We calculated the band gap, surface energy and mean nearest-neighbour distance of 9 films that contain indium with LDA. The runs were done in VASP. The table below collects the results.

```
crystal,crystal structure,film,band gap (eV),surface energy (J/m²),mean nearest-neighbour distance (Å)
GaIn2AsP2(010),Imm2,18.3 Å,0.770,0.814,2.42
Al5In2(100),C2/m,13.4 Å,0.000,0.933,2.80
InPd2As(100),Pmn2_1,5.3 Å,0.000,1.282,2.49
InGaZnO4(11-20),R3m,8.2 Å,1.449,1.323,1.93
InAg2(11-20),R3m,4.5 Å,0.000,0.986,2.73
InIrBi(110),half-Heusler,11.4 Å,0.000,0.975,2.73
InAs(110),zinc blende,4.3 Å,1.421,0.543,2.56
LuIn3(111),Cu3Au type,10.3 Å,0.000,0.899,3.10
Sc2InN3(11-20),P3m1,6.9 Å,1.272,1.741,2.03
```

At 3.10 Å, LuIn3(111) shows the largest mean nearest-neighbour distance of the set. InGaZnO4(11-20) shows the smallest, with 1.93 Å. In most cases, the crystals with a larger band gap have a smaller mean nearest-neighbour distance. The trend does not hold for InAs(110) and GaIn2AsP2(010). InAs(110) has a band gap of 1.421 eV, which is larger than the 0.770 eV of GaIn2AsP2(010). Its mean nearest-neighbour distance of 2.56 Å is still larger than the 2.42 Å of GaIn2AsP2(010). InGaZnO4(11-20) and InAs(110) have nearly the same band gap, at 1.449 eV and 1.421 eV. Their mean nearest-neighbour distances differ clearly, at 1.93 Å and 2.56 Å.